Results for films that contain selenium: ionisation energy and mean nearest-neighbour distance

The table lists ionisation energy and mean nearest-neighbour distance for 13 films that contain selenium, calculated with PBEsol in Quantum ESPRESSO 7.5.

| crystal | crystal structure | film | ionisation energy (eV) | mean nearest-neighbour distance (Å) |
|---|---|---|---|---|
| Pb2TeSe(010) | Pmc2_1 | 15.0 Å | 3.7 | 2.9543 |
| Pb3Se2S(100) | Immm | 4.3 Å | 4.8 | 2.7475 |
| Pb5SeS4(11-20) | R-3m | 8.4 Å | 4.6 | 2.7371 |
| Ca3SeS2(11-20) | P-6m2 | 10.0 Å | 4.4 | 2.7250 |
| Pb4SeS3(11-20) | R-3m | 4.2 Å | 4.8 | 2.7086 |
| Hg5Te4Se(010) | Cm | 9.1 Å | 5.0 | 2.7064 |
| Cd5Se4S(100) | Immm | 7.9 Å | 5.1 | 2.6183 |
| MgZn2Te2Se(010) | Imm2 | 6.4 Å | 5.2 | 2.5473 |
| NaCuSe(100) | P4/nmm | 4.0 Å | 2.7 | 2.4995 |
| Zn3Hg2SeS4(010) | Imm2 | 4.0 Å | 5.4 | 2.3063 |
| Ag8SeO3(111) | – | 11 Å, Se at the surface | 5.1 | 2.0948 |
| V2SeO4(010) | – | 12 Å, Se at the surface | 6.1 | 1.7599 |
| Si5Se2O8(001) | – | 9 Å, Se at the surface | 6.5 | 1.6810 |

In most pairs of crystals, the one with the larger mean nearest-neighbour distance has the lower ionisation energy. The tendency does not hold for Pb3Se2S(100) and NaCuSe(100). Although the mean nearest-neighbour distance of Pb3Se2S(100) is larger (2.7475 Å compared with 2.4995 Å), its ionisation energy of 4.8 eV is higher than the 2.7 eV of NaCuSe(100).